## Calculated band gap, volume per atom and formation energy for crystals that contain strontium

The following table gives the band gap, volume per atom and formation energy for 11 crystals that contain strontium. These values come from HSE06 calculations carried out in the unnamed plane-wave code. Mean atomic masses are obtained from the formula and are not results of the calculations.

<table>
<tr><th>crystal</th><th>band gap (eV)</th><th>mean atomic mass (u)</th><th>volume per atom (Å³)</th><th>formation energy (eV/atom)</th></tr>
<tr><td>BaSrCuO3 (Pmmn)</td><td>0.0</td><td>56</td><td>15.7</td><td>-1.9983</td></tr>
<tr><td>Sr2AgPt (R3m)</td><td>0.0</td><td>120</td><td>35.5</td><td>-0.4678</td></tr>
<tr><td>Sr2LiRuO6 (I4/m)</td><td>0.0</td><td>38</td><td>11.9</td><td>-1.7778</td></tr>
<tr><td>SrAgBiSe3 (P2_1/m)</td><td>1.5</td><td>107</td><td>27.6</td><td>-0.9384</td></tr>
<tr><td>SrWS4 (I4_1/a)</td><td>2.0</td><td>67</td><td>26.6</td><td>-1.0270</td></tr>
<tr><td>SrCaGe2O6 (P4/mmm)</td><td>2.4</td><td>37</td><td>10.7</td><td>-2.2583</td></tr>
<tr><td>Sr2NF (Fd-3m)</td><td>2.5</td><td>52</td><td>18.9</td><td>-1.8815</td></tr>
<tr><td>SrCaTiPtO6 (I-4)</td><td>2.6</td><td>47</td><td>11.6</td><td>-2.4085</td></tr>
<tr><td>Ba2Sr2CaO5 (Cm)</td><td>3.9</td><td>57</td><td>18.1</td><td>-2.6680</td></tr>
<tr><td>BaSrZr2O6 (Imm2)</td><td>5.0</td><td>50</td><td>14.3</td><td>-3.4069</td></tr>
<tr><td>BaSrHf2O6 (Imm2)</td><td>5.5</td><td>68</td><td>14.1</td><td>-3.4463</td></tr>
</table>

Sr2AgPt has the largest volume per atom in the table, and SrCaGe2O6 has the smallest volume per atom. Where the mean atomic mass is higher, the volume per atom is usually larger too.

BaSrHf2O6 departs from this trend. Its mean atomic mass is higher than that of Sr2NF (68 u against 52 u), yet its volume per atom is smaller (14.1 Å³ against 18.9 Å³). SrWS4 and BaSrHf2O6 are close in mean atomic mass (67 u versus 68 u) but differ clearly in volume per atom (26.6 Å³ versus 14.1 Å³). Separating the 7 crystals that contain oxygen from the rest gives a mean volume per atom of 13.8 Å³ for this group and 27.1 Å³ for the remainder.